### Table of bulk modulus, longitudinal speed of sound, formation energy and Debye temperature for crystals that contain copper

The table contains 10 crystals that contain copper. For each crystal it shows the bulk modulus, longitudinal speed of sound, formation energy and Debye temperature, calculated with PBEsol in VASP.

| crystal | structure | bulk modulus (GPa) | longitudinal speed of sound (km/s) | formation energy (eV/atom) | elastic Debye temperature (K) |
|---|---|---|---|---|---|
| Ta2Cu | P4/mmm | 177.5 | 4.285 | 0.6935 | 255.47 |
| ZnNiCu2 | P4/mmm | 168.7 | 5.396 | -0.1334 | 417.16 |
| Ti3AlCu2 | P4/mmm | 132.6 | 6.001 | -0.1840 | 424.09 |
| TaAl5CuMo | P4/mmm | 146.7 | 6.420 | -0.2338 | 506.54 |
| Li2CuGe | F-43m | 67.7 | 5.165 | -0.3358 | 437.79 |
| Cu2B2SeS3 | C2 | 120.9 | 6.617 | -0.3442 | 499.17 |
| InCu7O4 | C2/m | 90.5 | 3.979 | -0.4221 | 138.89 |
| ZrCu2Si2 | I4/mmm | 157.0 | 6.295 | -0.5412 | 467.68 |
| AlCuS2 | Pmn2_1 | 82.7 | 5.941 | -0.7477 | 378.75 |
| Mg2GaCuSe4 | I-42m | 57.5 | 4.396 | -0.8102 | 248.74 |

The table shows a tendency for the formation energy to increase with the bulk modulus. Some crystals do not fit this tendency. The tendency does not hold for ZrCu2Si2 and Li2CuGe. For ZrCu2Si2, the bulk modulus is 157.0 GPa and the formation energy is -0.5412 eV/atom. For Li2CuGe, they are 67.7 GPa and -0.3358 eV/atom. So ZrCu2Si2 has the higher bulk modulus but the lower formation energy. Ta2Cu has the highest formation energy, 0.6935 eV/atom. Mg2GaCuSe4 has the lowest, -0.8102 eV/atom. Calculations of this kind do not show whether all of these crystals can be made. Some of them exist only on paper.